### Density of states near the Fermi level, Fermi velocity and mean nearest-neighbour distance for a set of crystals of space group P3m1

Each of the 9 crystals of space group P3m1 in the table was calculated with PBE using CP2K, and the columns give their density of states near the Fermi level, Fermi velocity and mean nearest-neighbour distance.

| crystal | DOS within 0.2 eV of the Fermi level (states/eV per atom) | mean Fermi velocity (×10⁵ m/s) | mean nearest-neighbour distance (Å) |
|---|---|---|---|
| VWMoC | 1.007 | 2.593 | 2.34 |
| TiTaW | 1.272 | 3.013 | 2.70 |
| CoSnN2 | 0.421 | 3.205 | 2.03 |
| CdGeBiN | 0.174 | 3.564 | 2.22 |
| HfWCN | 0.372 | 3.596 | 2.21 |
| TaNbW | 0.976 | 4.975 | 2.75 |
| ZrPbAsN | 0.426 | 6.863 | 2.49 |
| NbWMo | 0.489 | 7.798 | 2.77 |
| ZrPbSbN | 0.439 | 8.013 | 2.49 |

- There is a general tendency in the table for the density of states near the Fermi level to be higher when the mean nearest-neighbour distance is larger.
- CdGeBiN and CoSnN2 go against this trend. CdGeBiN has the larger mean nearest-neighbour distance of the two (2.22 Å against 2.03 Å), yet its density of states near the Fermi level, 0.174 states/eV per atom, is lower than that of CoSnN2, 0.421 states/eV per atom.
- One more exception involves NbWMo and VWMoC. If we compare the two, the mean nearest-neighbour distance of NbWMo is larger, 2.77 Å against 2.34 Å. Its density of states near the Fermi level, however, is lower: 0.489 states/eV per atom for NbWMo and 1.007 states/eV per atom for VWMoC.
- TaNbW and NbWMo have nearly the same mean nearest-neighbour distance (2.75 Å and 2.77 Å), but clearly different values of density of states near the Fermi level, 0.976 states/eV per atom and 0.489 states/eV per atom.